Calculated Young's modulus, density, mean nearest-neighbour distance and formation energy for crystals that contain hydrogen

This table records the Young's modulus, density, mean nearest-neighbour distance and formation energy obtained for 18 crystals that contain hydrogen. All values were calculated with MACE-MPA-0+D3(BJ) in MACE.

```
crystal               Young's modulus (GPa)  density (g/cm³)  mean nearest-neighbour distance (Å)  formation energy (eV/atom)
SrCaOsH6 (F-43m)                     100.63              5.3                               1.9256                      -0.675
Cd3H4O5 (P-3m1)                       35.06              5.3                               1.4275                      -1.206
ZnCdH4O4 (P2/m)                       69.16              4.5                               1.2216                      -1.265
NaTeHO4 (P2_1/c)                      27.71              3.7                               1.6340                      -1.303
RbBH8O7 (P-1)                         23.41              2.1                               1.1894                      -1.426
Na2InH4ClO4 (P4/nmm)                  28.63              2.7                               1.4152                      -1.527
MgZnH4O4 (P2/m)                       75.17              3.2                               1.2003                      -1.634
MgZnH4O4 (C2/m)                      107.02              3.2                               1.1989                      -1.635
LiHO (R3m)                            81.63              1.7                               1.3167                      -1.683
LiHO (P4/nmm)                         31.44              1.5                               1.3008                      -1.726
CaLiSnHO4 (P2_1)                      97.97              3.8                               1.7143                      -2.147
CaLiGeHO4 (P2_1)                     117.74              3.3                               1.6375                      -2.287
AlHO2 (Pmmn)                          89.55              3.0                               1.4301                      -2.477
AlHO2 (Pnnm)                         379.62              3.6                               1.3858                      -2.514
AlHO2 (Pmn2_1)                       323.16              3.5                               1.3608                      -2.516
AlHO2 (Pnma)                         273.80              3.4                               1.3737                      -2.534
NaCa2LiSi2H2O8 (P1)                  114.22              2.7                               1.6130                      -2.684
CaLiSiHO4 (P2_1)                     128.49              2.7                               1.5871                      -2.705
```

A higher Young's modulus generally went together with a lower formation energy. SrCaOsH6 and LiHO (P4/nmm) did not follow this tendency. SrCaOsH6 had the higher Young's modulus of the two (100.63 GPa against 31.44 GPa), but its formation energy of -0.675 eV/atom was higher than the -1.726 eV/atom of LiHO (P4/nmm). Of the entries, 4 contain aluminium. Their mean Young's modulus was 266.53 GPa, compared with 74.16 GPa for the others.